**Effective electron mass, volume per atom and density for crystals of three elements**

The values in the table are not measured but calculated: effective electron mass, volume per atom and density for 17 crystals of three elements, obtained with r2SCAN+D4 in VASP 6.6.1. No calculation is needed for the mean atomic mass, which is determined by the formula alone.

| crystal | structure | electron mass (mₑ) | volume per atom (Å³) | density (g/cm³) | mean atomic mass (u) |
|---|---|---|---|---|---|
| LiHO | P4/nmm | 0.674 | 8.40 | 1.579 | 8 |
| KCaF3 | cubic perovskite | 0.563 | 17.27 | 2.619 | 27 |
| GaB7N8 | Imm2 | 0.630 | 9.77 | 2.734 | 16 |
| GaB3N4 | Imm2 | 0.614 | 10.45 | 3.142 | 20 |
| NaInCl4 | P3m1 | 0.404 | 24.37 | 3.175 | 47 |
| MgSiAs2 | Pna2_1 | 0.393 | 23.22 | 3.615 | 51 |
| BaMg3O4 | Pm-3m | 0.270 | 13.43 | 4.239 | 34 |
| BaClF | P4/nmm | 0.548 | 23.12 | 4.590 | 64 |
| ZnSiN2 | R3m | 0.260 | 10.38 | 4.858 | 30 |
| MgHgS2 | P-4m2 | 0.184 | 23.99 | 5.001 | 72 |
| MgZn3O4 | Pmc2_1 | 0.254 | 11.76 | 5.021 | 36 |
| Cd3H4O5 | P-3m1 | 0.285 | 10.51 | 5.547 | 35 |
| InBiS3 | R3m | 0.256 | 24.37 | 5.722 | 84 |
| ZnHgS2 | P-4m2 | 0.112 | 22.33 | 6.136 | 83 |
| InHO2 | Pmn2_1 | 0.261 | 9.97 | 6.157 | 37 |
| BiSeCl | Pnma | 0.389 | 28.15 | 6.360 | 108 |
| BiBrO | P4/nmm | 0.364 | 21.13 | 7.988 | 102 |

The largest effective electron mass in the table is that of LiHO, at 0.674 mₑ. At the other end stands ZnHgS2, with 0.112 mₑ. Crystals with a higher density mostly have a smaller effective electron mass. Not every pair follows this. Although BiBrO has a higher density than MgHgS2 (7.988 g/cm³ against 5.001 g/cm³), its effective electron mass is larger (0.364 mₑ against 0.184 mₑ). If we separate the 3 crystals that contain sulfur from the rest, the mean effective electron mass is 0.184 mₑ for the first group and 0.422 mₑ for the second.